### Effective electron mass and band gap of crystals of two elements

The table lists the effective electron mass and band gap of 9 crystals of two elements, calculated with LDA in ABINIT.

\begin{tabular}{lrrr}
\hline
crystal & structure & electron mass (mₑ) & band gap (eV) \\
\hline
InP & zinc blende & 0.047 & 0.595 \\
AlP & zinc blende & 0.314 & 1.420 \\
SiS2 & CdI2 type & 0.353 & 1.197 \\
AlN & rock salt & 0.403 & 4.768 \\
SiC7 & P-43m & 0.425 & 2.660 \\
BaF2 & fluorite & 0.477 & 6.712 \\
BeO & wurtzite & 0.664 & 8.043 \\
BN & P-6m2 & 0.833 & 4.233 \\
LiF & rock salt & 0.977 & 9.751 \\
\hline
\end{tabular}

The band gap is largest for LiF (9.751 eV) and smallest for InP (0.595 eV). A larger band gap is, as a rule, accompanied by a larger effective electron mass. BaF2 departs from this pattern relative to BN. Its band gap is larger, 6.712 eV against 4.233 eV, while its effective electron mass is smaller, 0.477 mₑ against 0.833 mₑ.